### Table of density of states near the Fermi level, volume per atom and density for crystals of two elements

Calculations with LAK, performed in VASP, provide the density of states near the Fermi level, volume per atom and density of the 10 crystals of two elements tabulated below.

```
crystal	DOS within 0.2 eV of the Fermi level (states/eV per atom)	volume per atom (Å³)	density (g/cm³)
CrTe (NiAs type)	0.392	24.95	6.0
CoB (NiAs type)	0.204	8.21	7.0
NbMo (Cmm2)	0.717	17.50	9.0
Hf4Al3 (P6/mmm)	0.337	19.54	9.7
HfN (zinc blende)	0.297	14.87	10.7
IrO2 (rutile)	0.515	11.05	11.2
Cu3Ir (P6_3/mmc)	0.908	12.89	12.3
PtMo3 (Pm-3n)	1.109	16.08	12.5
HfRu3 (Cu3Au type)	1.100	15.74	12.7
Ta3Nb (Fm-3m)	1.347	18.99	13.9
```

Of all crystals listed, Ta3Nb shows the highest density (13.9 g/cm³). At the other end of the range stands CrTe, with 6.0 g/cm³. Crystals with a higher density of states near the Fermi level tend to have a higher density as well, although the relation is not strict. A counterexample is provided by CrTe and HfN. The former has the higher density of states near the Fermi level, 0.392 states/eV per atom as opposed to 0.297 states/eV per atom, but the lower density, 6.0 g/cm³ as opposed to 10.7 g/cm³.